**Results for crystals with the spinel structure: density and lattice parameter a**

Below you will find density and lattice parameter a of 10 crystals with the spinel structure. The numbers come from PBEsol calculations run in VASP. Unlike the other columns, mean atomic mass follows from the chemical formula alone.

| crystal | density (g/cm³) | a (Å) | mean atomic mass (u) |
|---|---|---|---|
| MgIr2O4 | 9.673 | 8.6589 | 67.5 |
| NaW2O4 | 9.128 | 8.7139 | 65.0 |
| MnIn2O4 | 6.324 | 9.0132 | 49.8 |
| Zn2SnO4 | 6.433 | 8.6506 | 44.8 |
| In2NiS4 | 4.960 | 10.3717 | 59.5 |
| LiW2O4 | 10.190 | 8.3002 | 62.7 |
| CoRh2O4 | 7.296 | 8.4277 | 47.0 |
| Fe2GeS4 | 4.692 | 9.6004 | 44.7 |
| Y2ZnS4 | 3.846 | 10.8657 | 53.1 |
| MgSc2O4 | 3.558 | 8.7301 | 25.5 |

Sorting by density mostly sorts by lattice parameter a in reverse: crystals with a higher density generally show a smaller lattice parameter a. In2NiS4 and MgSc2O4 are a case where it does not hold. In2NiS4 has 4.960 g/cm³ for density and MgSc2O4 has 3.558 g/cm³, yet the lattice parameter a of In2NiS4 is larger, at 10.3717 Å against 8.7301 Å. MgIr2O4 and CoRh2O4 do not follow the trend either. The density of MgIr2O4 is higher (9.673 g/cm³ versus 7.296 g/cm³), while its lattice parameter a is larger (8.6589 Å versus 8.4277 Å for CoRh2O4). The largest lattice parameter a in the table belongs to Y2ZnS4, at 10.8657 Å, and the smallest to LiW2O4, at 8.3002 Å. The 3 crystals that contain sulfur have a mean lattice parameter a of 10.2793 Å, against 8.6421 Å for the rest.